**Crystals that contain iron: density and mean nearest-neighbour distance**

Calculated density and mean nearest-neighbour distance are given for 7 crystals that contain iron, using SevenNet-l3i5 as implemented in SevenNet. No calculation enters the mean atomic mass, which is fixed by the formula.

```
crystal	structure	density (g/cm³)	mean nearest-neighbour distance (Å)	mean atomic mass (u)
Fe2SnPb3	Fmm2	10.933	2.8418	142.0
AlFe4GeO8	F-43m	4.940	1.8921	32.2
Fe3N	P6_322	7.429	1.9049	45.4
Fe2PtIr	P4/mmm	15.075	2.6402	124.7
Fe3Co2Pt	Cmmm	10.958	2.4816	80.1
DyFeCo4	P-6m2	9.019	2.4929	75.7
Fe3Co	Cmmm	8.413	2.4350	56.6
```

With 15.075 g/cm³, the density of Fe2PtIr is the highest in the set. At the other end, AlFe4GeO8 has 4.940 g/cm³. A higher mean atomic mass mostly goes with a higher density, though not in every case. An exception is Fe2SnPb3, whose mean atomic mass of 142.0 u exceeds that of Fe2PtIr (124.7 u), yet whose density (10.933 g/cm³) is lower than that of Fe2PtIr (15.075 g/cm³). The lower density of Fe2SnPb3 compared with Fe2PtIr, despite heavier atoms, follows from the room its atoms occupy: the volume per atom is 21.6 Å³ against 13.7 Å³. Density is mean atomic mass divided by volume per atom.